Calculated work function and net spin moment per atom for 16 films with (111) faces that contain platinum. Method PBEsol, program unnamed.

| crystal | crystal structure | film | work function (eV) | net moment per atom (μB) |
|---|---|---|---|---|
| TaMnPt6(111) | – | 9 Å, Ta at the surface | 5.55 | 0.55 |
| MnPt6Mo(111) | – | 9 Å, Mo at the surface | 5.53 | 0.61 |
| Fe2Co3Pt15(111) | – | 11 Å, Fe at the surface | 5.50 | 0.83 |
| CoPt3(111) | Cu3Au type | 8.8 Å | 5.49 | 0.70 |
| Fe2Ni3Pt3(111) | – | 8 Å, Pt at the surface | 5.48 | 1.06 |
| NbMnPt6(111) | – | 9 Å, Nb at the surface | 5.47 | 0.56 |
| Zn2Co3Pt15(111) | – | 11 Å, Zn at the surface | 5.38 | 0.43 |
| Ti2Co3Pt15(111) | – | 11 Å, Ti at the surface | 5.37 | 0.43 |
| MnPt3(111) | Cu3Au type | 15.6 Å | 5.33 | 1.08 |
| GdZrPt6(111) | – | 9 Å, Zr at the surface | 5.21 | 0.89 |
| Fe6AuPt(111) | – | 8 Å, Au at the surface | 5.05 | 2.05 |
| Fe3Pt(111) | Cu3Au type | 10.6 Å | 5.05 | 2.13 |
| Fe6PdPt(111) | – | 8 Å, Pd at the surface | 4.89 | 2.13 |
| Fe6NiPt(111) | – | 8 Å, Ni at the surface | 4.82 | 2.14 |
| GdPt3(111) | Cu3Au type | 4.7 Å | 4.00 | 1.76 |
| LaGdPt6(111) | – | 9 Å, La at the surface | 3.56 | 0.89 |

Crystals with a larger net spin moment per atom mostly have a smaller work function. Fe2Co3Pt15(111) vs Ti2Co3Pt15(111): the net spin moment per atom of Fe2Co3Pt15(111) is larger (0.83 μB vs 0.43 μB), its work function larger (5.50 eV vs 5.37 eV). Contrary to the trend.